### Crystals of two elements: density and volume per atom

We calculated the density and volume per atom for 10 crystals of two elements, using r2SCAN+rVV10 in the unnamed code, and collected the results in the table that follows. The mean atomic mass is just the formula worked out, not something the calculations produce.

| crystal | structure | mean atomic mass (u) | density (g/cm³) | volume per atom (Å³) |
|---|---|---|---|---|
| TaN | P-62m | 97 | 14.34 | 11.29 |
| WSi2 | P6_222 | 80 | 10.01 | 13.28 |
| SnO | litharge | 67 | 6.52 | 17.14 |
| Zr3O | P6_322 | 72 | 6.75 | 17.81 |
| WS2 | 2H-MoS2 type | 83 | 7.58 | 18.12 |
| PtS2 | CdI2 type | 86 | 7.68 | 18.68 |
| SiSe | WC type | 54 | 4.47 | 19.90 |
| NiBr2 | R-3m | 73 | 5.17 | 23.41 |
| InP | zinc blende | 73 | 4.75 | 25.50 |
| PbTe | rock salt | 167 | 8.13 | 34.17 |

Of all the crystals here, the density is highest for TaN (14.34 g/cm³) and lowest for SiSe (4.47 g/cm³). There is a tendency here: where the density is higher, the mean atomic mass is usually higher too. The tendency does not hold for every pair. WSi2 has the higher density (10.01 g/cm³ against 7.68 g/cm³ for PtS2), yet its mean atomic mass of 80 u is lower than that of PtS2, at 86 u. PtS2 is less dense than WSi2 even though its atoms are heavier, and the reason is that they take up more room, with a volume per atom of 18.68 Å³ against 13.28 Å³.